So far I have finished 11 point defects in crystals that contain aluminium. The table shows their change in volume per atom and distance to the site's neighbours, all calculated with PET-OMat-S in UPET 0.3.1.

| crystal | crystal structure | defect | change in volume (%) | mean distance to neighbours (Å) |
|---|---|---|---|---|
| AlGaIn2O6 | P-6m2 | Si-doped, cell of 40 atoms | 0.04 | 1.782 |
| KAlSiO4 | P6_3 | Fe-doped, cell of 42 atoms | 2.62 | 1.859 |
| ScAlIn2N4 | P-42m | 12.5% Cd | 0.49 | 2.277 |
| Al3SbAs2 | I-4m2 | S-doped, cell of 30 atoms | -2.59 | 2.479 |
| Al2CoNi | Heusler | Fe-doped, cell of 32 atoms | 0.01 | 2.486 |
| Al2Ga2As3P | P-4m2 | Ge-doped, +0.5% biaxial strain in the (001) plane, cell of 32 atoms | 0.10 | 2.488 |
| Al4As3P | Pmm2 | Sb-doped, cell of 32 atoms | 1.58 | 2.633 |
| Al4NiCu2Ru | Cmmm | 25% Pd | 1.28 | 2.757 |
| AlGa2Sb2As | Imm2 | Sn-doped, cell of 30 atoms | 1.99 | 2.786 |
| CaAl2 | cubic Laves | Cd-doped, cell of 48 atoms | 0.62 | 2.892 |
| Nb6AlIn | Pm-3 | 16.7% Ta | 0.04 | 3.053 |

The values of distance to the site's neighbours do not follow the change in volume per atom in any obvious way. The distance to the site's neighbours ranges from 1.782 Å for Si-doped AlGaIn2O6 to 3.053 Å for Nb6AlIn with 16.7% Ta.